The table lists the elastic constant C44, Young's modulus and elastic constant C13 of 9 crystals of space group P3m1 that contain tin. All values were calculated with SevenNet-l3i5 in SevenNet.

| crystal | C44 (GPa) | Young's modulus (GPa) | C13 (GPa) |
|---|---|---|---|
| Si8Ge3Sn | 35.0 | 98.7 | 43.72 |
| Si2GeSnC2 | 20.6 | 90.0 | 77.82 |
| Ni2AgSn2 | 27.0 | 76.4 | 70.78 |
| Si5Ge6Sn | 24.5 | 78.1 | 41.82 |
| SiGe3Sn2 | 16.0 | 49.2 | 40.60 |
| SiGeSn2 | 18.6 | 47.6 | 46.01 |
| InAuPdSn | 21.1 | 43.6 | 65.45 |
| Si2Sn3Pb3 | 7.4 | 24.6 | 33.35 |
| Si3GeSn2 | 25.7 | 71.6 | 38.61 |

For Si8Ge3Sn, the Young's modulus is 98.7 GPa. No other crystal here reaches that. At the other end stands Si2Sn3Pb3, with 24.6 GPa. Crystals with a higher Young's modulus mostly have a higher elastic constant C44 as well. Si2GeSnC2 and Si3GeSn2 break the tendency. With 90.0 GPa, the Young's modulus of Si2GeSnC2 is higher than the 71.6 GPa of Si3GeSn2. Its elastic constant C44, 20.6 GPa, is lower than the 25.7 GPa of Si3GeSn2. The crystals that contain germanium number 6. They have a mean Young's modulus of 72.5 GPa. For the rest it is 48.2 GPa.